# Minimum direct gap and mean nearest-neighbour distance across crystals of three elements, computed values

This report covers 9 crystals of three elements. Their minimum direct gap and mean nearest-neighbour distance were obtained from r2SCAN calculations carried out with GPAW. The mean atomic mass is not a calculated property here. It is taken straight from the composition given by the formula.

\begin{tabular}{lrrr}
\hline
crystal & minimum direct gap (eV) & mean atomic mass (u) & mean nearest-neighbour distance (Å) \\
\hline
MgBe2P2 (P-3m1) & 3.1 & 20.86 & 2.30 \\
TiSiC2 (Pmc2\_1) & 0.9 & 24.99 & 1.91 \\
LiSbF6 (R-3) & 6.5 & 30.34 & 1.90 \\
Al5AsP4 (Cm) & 2.2 & 33.37 & 2.38 \\
CdCS3 (R-3c) & 1.7 & 44.12 & 1.91 \\
SrCd3F8 (Pm-3m) & 4.3 & 48.07 & 2.36 \\
BaPCl (Cc) & 1.1 & 67.92 & 2.57 \\
ZnIn2Se4 (I-42m) & 1.3 & 87.27 & 2.50 \\
ZnPbSe2 (P-4m2) & 1.5 & 107.63 & 2.60 \\
\hline
\end{tabular}

Among these crystals, LiSbF6 has the smallest mean nearest-neighbour distance, 1.90 Å, while ZnPbSe2 has the largest mean nearest-neighbour distance, 2.60 Å. A larger mean nearest-neighbour distance is usually found in the crystals with a higher mean atomic mass, although not in every case. An example that breaks the trend is LiSbF6, which has a higher mean atomic mass than MgBe2P2 (30.34 u and 20.86 u) but a mean nearest-neighbour distance that is smaller (1.90 Å and 2.30 Å).